**Computed density and mean nearest-neighbour distance of crystals of space group Cm**

For 9 crystals of space group Cm, the density and mean nearest-neighbour distance given here were computed at the r2SCAN level using VASP 6.6.1. The mean atomic mass given in the table is derived from the composition alone.

<table>
<tr><th>crystal</th><th>mean atomic mass (u)</th><th>density (g/cm³)</th><th>mean nearest-neighbour distance (Å)</th></tr>
<tr><td>Zr2Ta4WC7</td><td>83.87</td><td>12.09</td><td>2.215</td></tr>
<tr><td>ZnHgSe2</td><td>105.98</td><td>6.76</td><td>2.514</td></tr>
<tr><td>Y3Al2In3N8</td><td>48.57</td><td>6.44</td><td>2.213</td></tr>
<tr><td>AlGa2In3N6</td><td>49.58</td><td>6.26</td><td>1.977</td></tr>
<tr><td>Zn2TeS</td><td>72.60</td><td>5.05</td><td>2.426</td></tr>
<tr><td>Mg3Zn4O7</td><td>31.89</td><td>4.48</td><td>1.967</td></tr>
<tr><td>Al2GaPN2</td><td>30.45</td><td>3.77</td><td>1.981</td></tr>
<tr><td>Mg5CdO6</td><td>27.49</td><td>3.65</td><td>1.980</td></tr>
<tr><td>Si8GeSn2C</td><td>45.56</td><td>3.46</td><td>2.279</td></tr>
</table>

In general, the mean nearest-neighbour distance rises with the mean atomic mass, though not in every case. A case that does not fit is the comparison of AlGa2In3N6 (mean atomic mass 49.58 u, mean nearest-neighbour distance 1.977 Å) with Al2GaPN2 (mean atomic mass 30.45 u, mean nearest-neighbour distance 1.981 Å), where the higher mean atomic mass is accompanied by a smaller mean nearest-neighbour distance. Of all entries, ZnHgSe2 shows the largest mean nearest-neighbour distance (2.514 Å). At the other end stands Mg3Zn4O7, with 1.967 Å.